**Results for crystals of space group P3m1: degree of spin polarisation near the Fermi level, mean nearest-neighbour distance, maximum atomic spin moment and formation energy**

We calculated the degree of spin polarisation near the Fermi level, mean nearest-neighbour distance, maximum atomic spin moment and formation energy of 6 crystals of space group P3m1 with PBE, using VASP. The results are collected in the table.

```
crystal,degree of spin polarisation (%),mean nearest-neighbour distance (Å),max. spin moment of an atom (μB),formation energy (eV/atom)
NiCu2Pt,53.49,2.56,0.490,0.00
Fe2CoNi,62.55,2.50,2.500,0.06
NaNiCuS2,17.44,2.41,0.611,-0.51
Co2Ni2SiGe,16.30,2.35,0.250,-0.31
HfVC,10.88,2.13,0.322,-0.48
Ti5TaC4,17.38,2.11,0.199,-0.68
```

At the top of the range for mean nearest-neighbour distance was NiCu2Pt with 2.56 Å. At the bottom was Ti5TaC4 with 2.11 Å. On the whole, the mean nearest-neighbour distance tended to be larger where the maximum atomic spin moment was larger. An exception to this was found in Fe2CoNi compared with NiCu2Pt: 2.500 μB against 0.490 μB for the maximum atomic spin moment, which is larger for Fe2CoNi, but 2.50 Å against 2.56 Å for the mean nearest-neighbour distance, which is smaller for Fe2CoNi.